## Table of crystals that contain oxygen with density, mean nearest-neighbour distance and maximum atomic spin moment

Below are 10 crystals that contain oxygen. Their density, mean nearest-neighbour distance and maximum atomic spin moment were calculated with LDA+U. The program was VASP.

```
crystal    structure  density (g/cm³)  mean nearest-neighbour distance (Å)  max. spin moment of an atom (μB)
AmO2        fluorite           11.957                                2.315                               5.6
Gd2O3          P-3m1            8.840                                2.288                               6.9
NiO             R-3m            7.470                                2.025                               1.6
ScMn2BiO6         R3            6.785                                2.000                               4.3
SrCeAlO4        I4mm            6.266                                2.055                               1.0
MoO2        P4_2/mnm            6.236                                1.979                               2.0
BaMnO3      P6_3/mmc            6.032                                2.080                               2.9
BaSrMn2O6      P-6m2            5.673                                2.064                               2.9
MnO             R-3m            5.657                                2.184                               4.5
SrMnO3      P6_3/mmc            5.332                                2.045                               2.9
```

The mean nearest-neighbour distance and the maximum atomic spin moment tend to rise together. There may be exceptions. Not every pair follows the trend. For SrCeAlO4, the mean nearest-neighbour distance is 2.055 Å and the maximum atomic spin moment is 1.0 μB. For ScMn2BiO6, they are 2.000 Å and 4.3 μB. So SrCeAlO4 has the larger mean nearest-neighbour distance but the smaller maximum atomic spin moment.